# Crystals of four elements: effective hole mass and effective electron mass

Listed below are 9 crystals of four elements together with their effective hole mass and effective electron mass, as calculated in VASP 6.6.1 at the r2SCAN level. Note for reference: the atomic positions and cells were relaxed with rev-vdW-DF2 before these calculations were run.

```
crystal            hole mass (mₑ)  electron mass (mₑ)
MgTi2GeO6 (R3)                5.0                 2.7
ScInAsCl (R3m)                1.2                 1.1
WMoTe3S (P3m1)                1.1                 0.8
GaInAsCl (R3m)                0.3                 0.6
GeSnTeS (Pmc2_1)              0.2                 0.4
LaAgNCl (R3m)                 1.2                 0.4
Ge4TeSeS2 (Pm)                0.3                 0.3
Ga2B2AsN3 (P-6m2)             0.2                 0.2
Al2B2AsN3 (P-6m2)             0.2                 0.2
```

The mean effective electron mass is 0.3 mₑ among the 3 crystals that contain nitrogen and 1.0 mₑ among those that do not. As a general trend, a crystal with a larger effective hole mass tends to have a larger effective electron mass too. Compare LaAgNCl with WMoTe3S. The effective hole mass is 1.2 mₑ for LaAgNCl and 1.1 mₑ for WMoTe3S, so LaAgNCl has the larger effective hole mass, but its effective electron mass is smaller: 0.4 mₑ against 0.8 mₑ.